# Summary of electron affinity and minimum direct gap across films that contain oxygen

For 10 films that contain oxygen, the table lists electron affinity and minimum direct gap. These are calculated values, obtained with PBEsol+U in VASP. I should mention that the crystal structures were relaxed beforehand with PBEsol, not with the method used here.

| crystal | crystal structure | film | electron affinity (eV) | minimum direct gap (eV) |
|---|---|---|---|---|
| ZnCdSnO4(010) | – | 10 Å, Zn at the surface | 5.68 | 1.105 |
| HfTiO4(010) | P2_1/m | 7.7 Å | 3.29 | 4.176 |
| CdGeSnO4(010) | – | 10 Å, Ge at the surface | 4.52 | 2.176 |
| NiO(101) | P4_2/mmc | 9.7 Å | 4.87 | 1.555 |
| MgCdSnO4(010) | – | 10 Å, Mg at the surface | 5.16 | 1.365 |
| Li2TiO3(010) | Immm | 7.9 Å | 2.52 | 3.493 |
| MgZnO2(11-20) | R-3m | 9.0 Å | 3.62 | 1.362 |
| NbCoO4(100) | C2/m | 5.8 Å | 6.42 | 1.856 |
| Cd2SnO4(010) | – | 10 Å, Cd at the surface | 5.26 | 0.704 |
| TiO2(001) | Pnma | 18.0 Å | 3.53 | 3.074 |

- There is a general tendency for the electron affinity to be smaller where the minimum direct gap is larger.
- Take NbCoO4(100) and MgZnO2(11-20), which do not fit: the minimum direct gap of NbCoO4(100) is larger (1.856 eV, against 1.362 eV for MgZnO2(11-20)), whilst its electron affinity is larger (6.42 eV, against 3.62 eV).
- If you take the 3 crystals that contain titanium, their mean electron affinity comes to 3.11 eV, against 5.08 eV for the remainder.
- The electron affinity is largest for NbCoO4(100), at 6.42 eV, and smallest for Li2TiO3(010), at 2.52 eV.